All 8 crystals that contain barium in the table were calculated in the unnamed plane-wave code with HSE06, and the bulk modulus and volume per atom given are the resulting values.

```
crystal           structure  bulk modulus (GPa)  volume per atom (Å³)
BaS               rock salt                44.1                 32.90
BaSnO3     cubic perovskite               159.8                 14.00
Ba2TiSnO6             Fm-3m               172.7                 13.26
BaTiO3                  R3m               108.5                 12.94
BaTiO3     cubic perovskite               185.8                 12.58
BaSrTi2O6               R3m               125.1                 12.39
BaGeO3     cubic perovskite               177.2                 11.88
BaSiO3     cubic perovskite               209.9                 10.76
```

In this set, BaSiO3 has the smallest volume per atom, at 10.76 Å³, and BaS the largest volume per atom, at 32.90 Å³. A higher bulk modulus tends to go with a smaller volume per atom, although not in every case. This does not hold for BaSnO3 and BaTiO3 (R3m). The bulk modulus of BaSnO3 is higher (159.8 GPa against 108.5 GPa), but its volume per atom of 14.00 Å³ is larger than the 12.94 Å³ of BaTiO3 (R3m). The series BaSiO3 10.76 Å³, BaGeO3 11.88 Å³, BaSnO3 14.00 Å³ changes a single element down a group, and the volume per atom rises with each step.